A table of maximum zone-centre phonon frequency without LO shift and minimum optical phonon frequency for crystals of space group P4/mmm

The table below lists the maximum zone-centre phonon frequency without LO shift and minimum optical phonon frequency of 11 crystals of space group P4/mmm, all calculated with PBEsol in VASP 6.6.1.

\begin{tabular}{lrr}
\hline
crystal & max. phonon at Γ, no LO shift (cm⁻¹) & min. optical phonon at Γ (cm⁻¹) \\
\hline
AlGaRu2 & 326.86 & 147.01 \\
Al2PtIr & 398.84 & 93.33 \\
CoCuMo2 & 247.73 & 131.83 \\
Ti2Al5Co & 394.08 & 143.00 \\
Zr2ZnPbO6 & 841.10 & -268.18 \\
Sc2InBN4 & 1080.76 & -565.41 \\
Al5RhMo2 & 369.02 & 93.46 \\
Rb2BaZnF6 & 566.64 & -180.99 \\
Sc2PCl3 & 295.99 & 77.65 \\
ZrSnPb2O6 & 751.05 & -119.73 \\
PdGeO2 & 619.13 & -300.05 \\
\hline
\end{tabular}

Crystals with a higher minimum optical phonon frequency tend to have a lower maximum zone-centre phonon frequency without LO shift, though there are exceptions. Counterexample: Ti2Al5Co, minimum optical phonon frequency 143.00 cm⁻¹, maximum zone-centre phonon frequency without LO shift 394.08 cm⁻¹, against Sc2PCl3, minimum optical phonon frequency 77.65 cm⁻¹, maximum zone-centre phonon frequency without LO shift 295.99 cm⁻¹. The minimum optical phonon frequency is higher for Ti2Al5Co, the maximum zone-centre phonon frequency without LO shift higher.

At the top end of the minimum optical phonon frequency range sits AlGaRu2 with 147.01 cm⁻¹, and at the bottom end sits Sc2InBN4 with -565.41 cm⁻¹. On average, the minimum optical phonon frequency is 119.20 cm⁻¹ for the 4 crystals that contain aluminium, and -174.98 cm⁻¹ for the others. When a phonon frequency in this table is negative, read it as imaginary. That is a sign the structure does not hold in this form.